Below you'll find band gaps of 8 crystals of space group I4_1md, as calculated with r2SCAN in VASP 6.6.1. For the structures themselves, a prior relaxation with PBEsol was used. The column for mean atomic mass doesn't depend on the calculations at all, only on the formula.

<table>
<tr><th>crystal</th><th>band gap (eV)</th><th>mean atomic mass (u)</th></tr>
<tr><td>V2TeO2</td><td>0.00</td><td>52</td></tr>
<tr><td>BaAlGe</td><td>0.00</td><td>79</td></tr>
<tr><td>LiVF4</td><td>0.56</td><td>22</td></tr>
<tr><td>TiVO4</td><td>0.00</td><td>27</td></tr>
<tr><td>LiVCl4</td><td>0.53</td><td>33</td></tr>
<tr><td>LiVBr4</td><td>0.51</td><td>63</td></tr>
<tr><td>Sb2TeS2</td><td>1.24</td><td>87</td></tr>
<tr><td>LiVH4</td><td>0.44</td><td>10</td></tr>
</table>

The band gap goes down steadily along LiVF4 0.56 eV, LiVCl4 0.53 eV, LiVBr4 0.51 eV, as one element moves down its group. For these crystals, knowing the mean atomic mass tells you little about the band gap.